Here we look at 17 crystals that contain lanthanum. For each one, the density of states near the Fermi level, formation energy, density and volume per atom were computed with PBE, using SIESTA 5.4.2, and the results are collected in the table.

```
crystal            structure  DOS within 0.2 eV of the Fermi level (states/eV per atom)  formation energy (eV/atom)  density (g/cm³)  volume per atom (Å³)
Li6LaSc                 R-3m                                                       1.27                        0.21            2.038                 22.97
SrLa                 WC type                                                       1.65                        0.09            4.324                 43.50
Li2LaAl              Heusler                                                       0.33                       -0.19            3.461                 21.56
La2Be3Sb4              P-6m2                                                       0.31                       -0.20            4.927                 29.65
CsLa2AsC                P4mm                                                       0.30                       -0.27            4.283                 38.59
LaCu2Ge2              I4/mmm                                                       0.29                       -0.53            7.370                 18.53
La2CuPdSi4              Amm2                                                       0.47                       -0.54            5.903                 19.69
LaFe2Si2              I4/mmm                                                       0.75                       -0.55            6.238                 16.33
CsLaBi                I4/mmm                                                       0.64                       -0.64            5.620                 47.36
Ba3La2Bi3              P-4m2                                                       1.18                       -0.65            6.630                 41.22
LaRuSi3                 I4mm                                                       0.38                       -0.69            5.858                 18.38
LaPd                    Cmcm                                                       0.79                       -0.82            7.891                 25.81
LaRhSi3                 I4mm                                                       0.37                       -0.82            5.923                 18.28
La2ZnPtGe2             P-6m2                                                       0.60                       -0.87            7.984                 23.69
CsLaIrO4                I4mm                                                       0.72                       -1.73            8.171                 15.33
La2AlBiO6             P4/mmm                                                       0.31                       -2.34            6.871                 14.74
LaTiO3      cubic perovskite                                                       0.42                       -3.29            6.276                 12.42
```

Of all the crystals listed, Li6LaSc has the highest formation energy and LaTiO3 the lowest formation energy, with 0.21 eV/atom and -3.29 eV/atom. Sort the rows by formation energy and the density mostly drops as you go, so a higher formation energy usually means a lower density. The trend breaks for LaCu2Ge2 and LaRuSi3: LaCu2Ge2 has a higher formation energy (-0.53 eV/atom, against -0.69 eV/atom for LaRuSi3), but the density of LaCu2Ge2 is higher, at 7.370 g/cm³ against 5.858 g/cm³. We can also point to LaPd and LaTiO3 as an exception. The values of formation energy are -0.82 eV/atom and -3.29 eV/atom, so LaPd has the higher formation energy. Its density, though, is higher than that of LaTiO3, with 7.891 g/cm³ against 6.276 g/cm³. If we take only the crystals that contain oxygen, there are 3 of them, and their mean formation energy is -2.45 eV/atom. The remaining ones come to -0.46 eV/atom. As a rule, volumes from PBE come out slightly larger than measured values, so the densities come out slightly too low.